For 17 crystals that contain titanium, we calculated minimum direct gaps with revTPSS as implemented in VASP 6.6.1, and the results are collected below. The structures used here had already been relaxed with r2SCAN. The mean atomic mass simply comes from the formula and is not an output of the calculations.

```
crystal     structure  minimum direct gap (eV)  mean atomic mass (u)
LiTi2AlO6        Pmm2                     3.11                    23
TiO2         I4_1/amd                     2.54                    27
TiO2           P2_1/c                     2.40                    27
TiO2            Fd-3m                     1.93                    27
TiGeO4         Pmc2_1                     3.11                    31
ZrTiO4           Pmmn                     2.39                    34
NaLaTi2O6       Fm-3m                     1.90                    35
Na2Ti3Cl8         R3m                     0.52                    36
Zr2HfTiO8       I-42m                     3.73                    45
BaTiO3            R3m                     2.96                    47
Sr6TiO8         Fm-3m                     3.52                    47
HfTiO4         Pmc2_1                     3.20                    48
Ba3ZrTi2O9       Amm2                     2.38                    50
ZrHf2TiO8        C222                     3.15                    52
Ba2TiSnO6      P4/mmm                     2.97                    54
Ba2HfTiO6      P4/mmm                     2.50                    60
ZrTi2Pb3O9         Pm                     2.32                    64
```

Knowing the minimum direct gap of a crystal here tells you little about its mean atomic mass. Of all entries, Zr2HfTiO8 has the largest minimum direct gap, at 3.73 eV, and Na2Ti3Cl8 the smallest, at 0.52 eV. The minimum direct gap hardly separates TiGeO4 (3.11 eV) from ZrHf2TiO8 (3.15 eV), while the mean atomic mass does: 31 u for TiGeO4, 52 u for ZrHf2TiO8. If we split the table, the 4 crystals that contain hafnium average 3.15 eV in minimum direct gap, the remaining ones 2.47 eV.